## Comparison of electron affinity and minimum direct gap across films that contain caesium

For 13 films that contain caesium, we calculated the electron affinity and minimum direct gap with PBEsol in GPAW 26.7.0, and the results are collected below.

| crystal | crystal structure | film | electron affinity (eV) | minimum direct gap (eV) |
|---|---|---|---|---|
| CsKCl2(110) | – | 9 Å, Cs at the surface | 0.873 | 4.00 |
| CsBr(110) | CsCl type | 9.0 Å | 1.328 | 3.87 |
| Cs2SiF6(110) | Fm-3m | 6.3 Å | 1.351 | 6.51 |
| Cs2CuAuO2(010) | C2/m | 11.6 Å | 1.480 | 0.93 |
| Cs2RbI3(110) | I4/mmm | 7.5 Å | 1.538 | 3.97 |
| Cs2NaBr3(11-20) | P-3m1 | 7.1 Å | 1.665 | 3.68 |
| Cs2Te(010) | Pnma | 8.6 Å | 1.692 | 1.47 |
| CsBrF(110) | I4/mmm | 9.1 Å | 3.046 | 2.67 |
| Cs2NaScI6(110) | Fm-3m | 12.6 Å | 3.697 | 2.01 |
| Cs2InAgF6(110) | Fm-3m | 9.6 Å | 3.943 | 2.13 |
| Cs2TeI6(111) | Fm-3m | 13.4 Å | 4.336 | 1.34 |
| Cs2SnI4Br2(110) | Imm2 | 13.2 Å | 5.156 | 0.54 |
| CsAuBr3(100) | I4/mmm | 11.5 Å | 5.411 | 0.78 |

On the whole, crystals with a larger minimum direct gap have a smaller electron affinity, though the trend is not strict. Comparing CsBrF(110) and Cs2CuAuO2(010) shows an exception. The minimum direct gap is larger for CsBrF(110) (2.67 eV) than for Cs2CuAuO2(010) (0.93 eV). The electron affinity, however, is larger for CsBrF(110) (3.046 eV) than for Cs2CuAuO2(010) (1.480 eV).